Below, the elastic constant C13 and minimum optical phonon frequency are listed for 10 crystals that contain selenium. These values were obtained from calculations with Stillinger-Weber in LAMMPS 22 Jul 2025.

| crystal | C13 (GPa) | min. optical phonon at Γ (cm⁻¹) |
|---|---|---|
| ZnCd2HgSe4 (P-4m2) | 40 | 54.1 |
| Cd4Te2SeS (P-42m) | 36 | 78.5 |
| Hg7Se2S5 (I-4m2) | 52 | 29.1 |
| Zn5SeS4 (R3m) | 63 | 46.8 |
| Zn3Hg2Se2S3 (R3m) | 55 | 32.1 |
| Zn4Cd3Se3S4 (R3m) | 45 | 35.4 |
| Cd3Hg3Te5Se (P3m1) | 30 | 21.7 |
| ZnHg2SeS2 (I-4m2) | 54 | 51.1 |
| Zn2Hg3Te4Se (R3m) | 35 | 24.4 |
| Zn6Te5Se (P31m) | 40 | 63.2 |

In this table, the minimum optical phonon frequency does not follow the elastic constant C13 in any clear way. The mean elastic constant C13 is 35 GPa among the 4 crystals that contain tellurium and 52 GPa among the others.